Listed below are 11 crystals that contain oxygen with their effective electron mass and volume per atom. All values were computed with PBEsol using SIESTA.

```
crystal             electron mass (mₑ)  volume per atom (Å³)
HfO2 (Pnma)                        0.9                 9.750
La2SeO2 (P-3m1)                    0.8                20.221
BaTiO3 (Amm2)                      0.7                12.775
KZr2AlO6 (Amm2)                    0.6                17.848
SnSiO4 (Pc)                        0.6                15.143
Ba2LaSbO6 (R-3)                    0.6                16.163
NaHO (Cmcm)                        0.5                10.366
Mg2ZnO3 (P-3m1)                    0.3                 9.561
TiSnPb2O6 (P4/mmm)                 0.3                12.992
In2SiGeO7 (Cm)                     0.3                12.511
Ca2HfPbO6 (P4/mmm)                 0.2                14.180
```

No trend linking effective electron mass to volume per atom is evident in the data. The effective electron mass is largest for HfO2 and smallest for Ca2HfPbO6, at 0.9 mₑ and 0.2 mₑ respectively.